**A table of band gaps for crystals that contain cadmium**

This table collects PBE0@PBE results for the band gaps of 15 crystals that contain cadmium. I performed the calculations with GPAW. Keep in mind where the structures come from. They were relaxed earlier with LDA. Do not count the mean atomic mass among the results. You can work it out from the formula. These results say nothing about whether each crystal can be made. A few of them are known only on paper.

| crystal | structure | mean atomic mass (u) | band gap (eV) |
|---|---|---|---|
| MgCdSn2O4 | P4mm | 54.77 | 1.77 |
| Cd6Te3SeS2 | Cm | 100.03 | 2.07 |
| Zn5CdHg2Se8 | Pm | 92.02 | 2.08 |
| Zn2CdO3 | P3m1 | 48.53 | 2.08 |
| ZnCdTeSe | Pmm2 | 96.09 | 2.13 |
| Cd2SeS | R3m | 83.96 | 2.30 |
| Ga2CdTe4 | I-4 | 108.89 | 2.38 |
| Zn2CdTe3 | P3m1 | 104.33 | 2.55 |
| Zn3BeCd4Te8 | Pm | 104.72 | 2.71 |
| Zn5CdO6 | Cm | 44.61 | 2.74 |
| Zn5CdHg2S8 | Pm | 68.56 | 2.84 |
| MgCdTe2 | P3m1 | 97.98 | 2.93 |
| Mg2ZnCdO4 | P3m1 | 36.30 | 3.23 |
| CdBiClO2 | Cmcm | 77.77 | 3.81 |
| Sr2CdWO6 | I4/m | 56.75 | 5.63 |

For Sr2CdWO6 the band gap is 5.63 eV. No crystal in the table goes above that. For MgCdSn2O4 it is 1.77 eV, and none goes below. Look at the band gap and mean atomic mass columns side by side. No clear trend appears in this set. Look at one pair: Zn3BeCd4Te8 and Zn5CdO6. The band gap hardly differs (2.71 eV, 2.74 eV). The mean atomic mass differs a good deal (104.72 u, 44.61 u).